# Net spin moment per atom and mean nearest-neighbour distance across crystals that contain boron

For 7 crystals that contain boron, PBEsol calculations in VASP 6.6.1 yield the net spin moment per atom and mean nearest-neighbour distance shown in the table.

```
crystal           net moment per atom (μB)  mean nearest-neighbour distance (Å)
Mn3BN3 (P4/mmm)                       1.20                               1.7609
Fe2CoNiB2 (Pma2)                      0.71                               2.1081
Mn3CoB4 (Pm)                          0.70                               1.9676
ScFeBC (P4mm)                         0.37                               1.8348
FeMoB2 (Pmc2_1)                       0.36                               1.9842
Co4B3 (C2/c)                          0.13                               1.9457
MnCrB7C (Pm)                          0.05                               1.7617
```

The table shows no clear relation between the net spin moment per atom and the mean nearest-neighbour distance. The mean nearest-neighbour distance ranges from 1.7609 Å for Mn3BN3 up to 2.1081 Å for Fe2CoNiB2.